This table gives the band gap and energy above the bulk of 6 sheets that contain hafnium. The values come from LDA calculations run in GPAW.

```
crystal      form  band gap (eV)  energy above the bulk (J/m²)
HfO2     2 layers           4.70                           0.1
HfS2     4 layers           0.81                           0.2
HfSeS    4 layers           0.37                           0.2
HfSe2    2 layers           0.22                           0.2
HfTeSe   2 layers           0.00                           0.2
HfTe2    2 layers           0.00                           0.3
```

A higher energy above the bulk tends to go with a smaller band gap. The rule does not hold for every pair. The mean band gap is 0.20 eV for the 3 crystals that contain selenium. It is 1.84 eV for the remaining crystals.